# Density of states near the Fermi level and mean nearest-neighbour distance of crystals that contain aluminium

Below are density of states near the Fermi level and mean nearest-neighbour distance for 13 crystals that contain aluminium. The values were computed with PBEsol, using GPAW.

| crystal | DOS within 0.2 eV of the Fermi level (states/eV per atom) | mean nearest-neighbour distance (Å) |
|---|---|---|
| TiAl (P4/nmm) | 0.940 | 2.75 |
| VAlFeCo (F-43m) | 0.816 | 2.46 |
| Ti3Al4Pt (Pm) | 0.681 | 2.66 |
| Ti6AlGaC2 (P4/mmm) | 0.601 | 2.24 |
| AlW (Imma) | 0.563 | 2.66 |
| TiAl (I4_1/amd) | 0.556 | 2.70 |
| AlNiCu (P3m1) | 0.540 | 2.46 |
| TaCrAlC (P-3m1) | 0.479 | 2.21 |
| AlCd (CsCl type) | 0.426 | 2.95 |
| AlCdNiCu (F-43m) | 0.373 | 2.61 |
| MgAl2GeC (P3m1) | 0.207 | 2.29 |
| Al3NiCu (P3m1) | 0.199 | 2.43 |
| Na2AlInCl6 (P4/mmm) | 0.151 | 2.68 |

Sorting by density of states near the Fermi level gives no clear pattern in mean nearest-neighbour distance. Mean nearest-neighbour distance: maximum 2.95 Å (AlCd), minimum 2.21 Å (TaCrAlC).